## Crystals of two elements: density of states near the Fermi level and Fermi velocity

Using FLEUR with PW91, we computed the density of states near the Fermi level and Fermi velocity of 9 crystals of two elements. The results are listed in the table. All crystals had first been relaxed with PBEsol, and these structures were then used for the calculations.

| crystal | structure | DOS within 0.2 eV of the Fermi level (states/eV per atom) | mean Fermi velocity (×10⁵ m/s) |
|---|---|---|---|
| SiGe2 | I4/mmm | 0.4 | 11.89 |
| AlCu | R-3m | 0.3 | 9.64 |
| HfN | zinc blende | 0.3 | 7.43 |
| MoB2 | P6/mmm | 0.5 | 6.48 |
| YAu | CsCl type | 0.6 | 6.12 |
| NbC | P6_3/mmc | 0.5 | 5.89 |
| CuW | P4/nmm | 0.5 | 4.05 |
| Ru3Ge | Cu3Au type | 1.7 | 2.54 |
| MnNi3 | P4/mmm | 1.3 | 1.90 |

I found that a higher density of states near the Fermi level usually went together with a lower Fermi velocity. The trend was broken by YAu and CuW: although the density of states near the Fermi level of YAu (0.6 states/eV per atom) was higher than that of CuW (0.5 states/eV per atom), its Fermi velocity (6.12 ×10⁵ m/s) was higher than that of CuW (4.05 ×10⁵ m/s).